We calculated the mean nearest-neighbour distance and shear modulus of 15 elemental crystals with PBEsol in VASP. The table collects the results.

| crystal | structure | mean nearest-neighbour distance (Å) | shear modulus (GPa) |
|---|---|---|---|
| Ca | P6_3/mmc | 3.848 | 9 |
| Pt | P6_3/mmc | 2.751 | 65 |
| Si | diamond | 2.354 | 62 |
| Tl | bcc | 3.335 | 8 |
| S | Pm-3m | 2.541 | 19 |
| Mg | R-3m | 3.166 | 20 |
| Sb | Pm-3m | 3.063 | 24 |
| Ag | hcp | 2.865 | 35 |
| C | Ia-3 | 1.455 | 533 |
| Ge | P4_2/mnm | 2.456 | 34 |
| Pb | diamond | 2.989 | 9 |
| Mg | P6_3/mmc | 3.156 | 19 |
| Al | P6_3/mmc | 2.824 | 30 |
| Ba | bcc | 4.227 | 6 |
| Zr | hcp | 3.151 | 32 |

The shear modulus ranges from 6 GPa for Ba to 533 GPa for C. In general, the mean nearest-neighbour distance is smaller for crystals whose shear modulus is higher. Against this tendency, Zr has a higher shear modulus than S (32 GPa and 19 GPa) and still a larger mean nearest-neighbour distance (3.151 Å and 2.541 Å). The same holds for Mg (R-3m) and Pb: although the shear modulus of Mg (R-3m) (20 GPa) is higher than that of Pb (9 GPa), the mean nearest-neighbour distance of Mg (R-3m) (3.166 Å) is larger than that of Pb (2.989 Å).